### Calculated band gap, surface energy, mean nearest-neighbour distance and electron affinity for films with (11-20) faces that contain phosphorus

The table lists the band gap, surface energy, mean nearest-neighbour distance and electron affinity of 9 films with (11-20) faces that contain phosphorus, calculated with PBE in the unnamed plane-wave code.

| crystal | crystal structure | film | band gap (eV) | surface energy (J/m²) | mean nearest-neighbour distance (Å) | electron affinity (eV) |
|---|---|---|---|---|---|---|
| AlBPN(11-20) | P3m1 | 11.1 Å | 1.513 | 1.216 | 1.73 | 3.470 |
| Al5As2P3(11-20) | R3m | 5.9 Å | 0.370 | 0.854 | 2.39 | 5.085 |
| Al5As3P2(11-20) | R3m | 8.0 Å | 1.244 | 0.750 | 2.40 | 4.257 |
| GaAlP2(11-20) | P3m1 | 11.7 Å | 1.522 | 0.735 | 2.35 | 4.057 |
| BaCaGa4P4(11-20) | P-3m1 | 7.9 Å | 0.162 | 0.690 | 2.46 | 3.131 |
| AlGa2As2P(11-20) | P3m1 | 10.0 Å | 0.902 | 0.652 | 2.41 | 4.274 |
| Al5P3N2(11-20) | R3m | 7.2 Å | 1.595 | 0.441 | 2.09 | 3.855 |
| GaBP2(11-20) | P3m1 | 8.8 Å | 0.634 | 0.416 | 2.05 | 4.340 |
| Cs4PBr(11-20) | R-3m | 6.2 Å | 0.151 | 0.088 | 3.41 | 1.645 |

Al5P3N2(11-20) has the largest band gap (1.595 eV), while Cs4PBr(11-20) has the smallest band gap (0.151 eV). Where the mean nearest-neighbour distance is larger, the band gap is mostly smaller. Al5As3P2(11-20) and GaBP2(11-20) run against this: Al5As3P2(11-20) has the larger mean nearest-neighbour distance (2.40 Å against 2.05 Å), yet its band gap is larger, 1.244 eV against 0.634 eV. A further exception is AlGa2As2P(11-20) against Al5As2P3(11-20). AlGa2As2P(11-20) has the larger mean nearest-neighbour distance (2.41 Å against 2.39 Å), yet its band gap, at 0.902 eV, is larger than the 0.370 eV of Al5As2P3(11-20). Compare Al5P3N2(11-20) and GaBP2(11-20): close in mean nearest-neighbour distance (2.09 Å, 2.05 Å), they are well apart in band gap (1.595 eV, 0.634 eV). The 6 crystals that contain aluminium have a mean band gap of 1.191 eV, against 0.316 eV for the others.